The table lists the change in volume per atom, distance to the site's neighbours and substitution energy of 9 point defects in crystals that contain silicon, calculated with PET-OMat-S in UPET.

```
crystal    crystal structure                      defect  change in volume (%)  mean distance to neighbours (Å)  substitution energy (eV)
Si3GeO8                  P-4   B-doped, cell of 24 atoms                 −5.87                           1.4736                     3.972
LiInSi2O6               C2/c  Ga-doped, cell of 40 atoms                  1.87                           1.8405                     4.741
SiGe3O8                 Cmmm  Sb-doped, cell of 48 atoms                  2.84                           1.9779                     4.314
SiGeN2O                 P2_1  In-doped, cell of 30 atoms                  2.97                           2.0758                     1.925
Si3Ge7                   R3m   B-doped, cell of 30 atoms                 −2.84                           2.1440                     0.826
TaSiC2                P6_3mc   P-doped, cell of 32 atoms                  2.88                           2.2685                    −0.003
BaPtSi3                 I4mm  Pd-doped, cell of 25 atoms                  0.22                           2.5240                     0.624
InPt5Si               P4/mmm  Sb-doped, cell of 28 atoms                  2.69                           2.6156                     1.771
W3Si5Ge                 Fmm2  Ga-doped, cell of 27 atoms                  0.67                           2.6765                     0.559
```

Crystals with a higher substitution energy mostly have a smaller distance to the site's neighbours, though not without exception. Against this tendency, Sb-doped InPt5Si combines a higher substitution energy than P-doped TaSiC2 (1.771 eV against −0.003 eV) with a distance to the site's neighbours that is larger (2.6156 Å against 2.2685 Å). The 4 crystals that contain oxygen have a mean substitution energy of 3.738 eV, the others a mean of 0.755 eV. All defects are neutral. Their energies are given for atoms exchanged with the pure elements.